For 13 point defects in crystals that contain scandium we calculated distance to the site's neighbours, change in volume per atom and maximum gap near the Fermi level with r2SCAN+D3(BJ)-ATM, using the unnamed plane-wave code, and collected the results in the table.

```
crystal      crystal structure                      defect  mean distance to neighbours (Å)  change in volume (%)  max. gap near the Fermi level (eV)
ScPdSb            half-Heusler  Sr-doped, cell of 24 atoms                            2.890                  3.06                               0.399
ScVO4                   I4_1/a  Ag-doped, cell of 24 atoms                            1.963                  0.47                               1.087
Y3Sc4N7                    R3m                    11.1% Hf                            2.250                 -1.30                               0.367
ScN                  rock salt                     3.7% Ti                            2.155                 -0.89                               0.262
Sc2Se3                     R-3  Sn-doped, cell of 40 atoms                            2.804                  0.72                               0.594
ScSbO4                     I-4  Lu-doped, cell of 48 atoms                            2.063                  1.46                               4.248
ScTaO4                    P2/c  Bi-doped, cell of 24 atoms                            2.096                  1.97                               2.765
Sc2GeTe2Se2               Imm2  In-doped, cell of 35 atoms                            2.927                  1.32                               0.231
ScGa2N3                 P6_3mc                    6.25% Cd                            2.188                  1.51                               2.227
Sc4C3                    I-43d  Sb-doped, cell of 28 atoms                            2.636                  8.59                               0.430
Sc3InN4                 P4/mmm  Ge-doped, cell of 32 atoms                            2.141                 -1.79                               0.765
YSc4N5                    C2/m                        4% C                            2.322                  0.48                               0.245
ScZnInO4                   R3m  Ge-doped, cell of 28 atoms                            1.989                 -1.44                               1.972
```

In most pairs, the crystal with the larger maximum gap near the Fermi level has the smaller distance to the site's neighbours. Sn-doped Sc2Se3 and ScN with 3.7% Ti go against this. The maximum gap near the Fermi level is 0.594 eV for Sn-doped Sc2Se3 and 0.262 eV for ScN with 3.7% Ti, while the distance to the site's neighbours is 2.804 Å for Sn-doped Sc2Se3 and 2.155 Å for ScN with 3.7% Ti, so Sn-doped Sc2Se3 has the larger distance to the site's neighbours despite its larger maximum gap near the Fermi level.

Of all entries, Lu-doped ScSbO4 has the largest maximum gap near the Fermi level (4.248 eV) and In-doped Sc2GeTe2Se2 the smallest maximum gap near the Fermi level (0.231 eV). Of the crystals in the table, 4 contain oxygen. Their mean maximum gap near the Fermi level is 2.518 eV, and that of the others is 0.613 eV.